Here are 6 tin-doped crystals that contain lead, with their distance to the site's neighbours and change in volume per atom as calculated with PBEsol using VASP 6.6.1.

\begin{tabular}{lrrrr}
\hline
crystal & crystal structure & defect & mean distance to neighbours (Å) & change in volume (\%) \\
\hline
PbO2 & P4\_2/mnm & Sn-doped, cell of 24 atoms & 2.09 & -1.85 \\
SrYPb6 & Fm-3m & Sn-doped, cell of 32 atoms & 3.42 & -0.34 \\
Zr5Pb3 & P6\_3/mcm & Sn-doped, cell of 32 atoms & 3.08 & -0.30 \\
PbCl2 & Pnma & Sn-doped, cell of 24 atoms & 2.93 & -0.15 \\
Mg5Pb & P-62m & Sn-doped, cell of 36 atoms & 3.22 & 0.15 \\
Ge2PbC3 & P3m1 & Sn-doped, cell of 24 atoms & 2.18 & 2.64 \\
\hline
\end{tabular}

Sn-doped SrYPb6 tops the list for distance to the site's neighbours with 3.42 Å, while Sn-doped PbO2 comes last with 2.09 Å. Knowing the distance to the site's neighbours of a crystal here says little about its change in volume per atom.